Computed distance to the site's neighbours, density of states near the Fermi level and change in volume per atom for point defects in crystals that contain germanium

We calculated the distance to the site's neighbours, density of states near the Fermi level and change in volume per atom of 16 point defects in crystals that contain germanium with r2SCAN in VASP. The table collects the results.

| crystal | crystal structure | defect | mean distance to neighbours (Å) | DOS within 0.4 eV of the Fermi level (states/eV per atom) | change in volume (%) |
|---|---|---|---|---|---|
| Ac4LiHgGe2 | R-3m | 25% Ba | 3.445 | 0.723 | 1.77 |
| Mo3Ge | Pm-3n | 16.7% W | 2.872 | 0.475 | 0.29 |
| TiWGe2 | Pmm2 | 25% Ga | 2.822 | 0.452 | -0.21 |
| Hf2Ge | I4/mcm | Al-doped, cell of 24 atoms | 2.791 | 0.445 | 0.61 |
| GeSb2Te4 | R-3m | Li-doped, cell of 28 atoms | 2.943 | 0.413 | -0.81 |
| LiPd2Ge | Heusler | Co-doped, cell of 32 atoms | 2.539 | 0.393 | -1.00 |
| SiGe2Sn | P3m1 | 25% As, +2% biaxial strain in the (0001) plane | 2.625 | 0.349 | 0.60 |
| TiGe2 | Fddd | 12.5% Ta | 2.796 | 0.326 | 0.15 |
| Ni2Pd4Ge3 | Amm2 | 12.5% Li | 2.556 | 0.237 | -1.30 |
| Si6GeSn4C | Pm | 16.7% Al | 2.483 | 0.192 | -0.17 |
| Si3Ge2C | P3m1 | Sb-doped, cell of 24 atoms | 2.507 | 0.148 | 2.69 |
| Si2Ge3Sn2C | Pmm2 | 25% Ga | 2.151 | 0.139 | -3.52 |
| Ge5C | I-4m2 | Ga-doped, cell of 30 atoms | 2.519 | 0.133 | 3.59 |
| Si5GeC4 | Cm | 12.5% N | 1.937 | 0.129 | -0.90 |
| SnGeSiC | P6_3mc | Ga-doped, cell of 32 atoms | 2.396 | 0.085 | -0.04 |
| Ge2Sn | P3m1 | Si-doped, cell of 24 atoms | 2.588 | 0.053 | -0.49 |

In general, the distance to the site's neighbours is larger for crystals whose density of states near the Fermi level is higher. Against this tendency, Si6GeSn4C with 16.7% Al has a higher density of states near the Fermi level than Si-doped Ge2Sn (0.192 states/eV per atom and 0.053 states/eV per atom) and still a smaller distance to the site's neighbours (2.483 Å and 2.588 Å). For the 6 crystals that contain carbon, the mean distance to the site's neighbours is 2.332 Å, compared with 2.798 Å for the rest.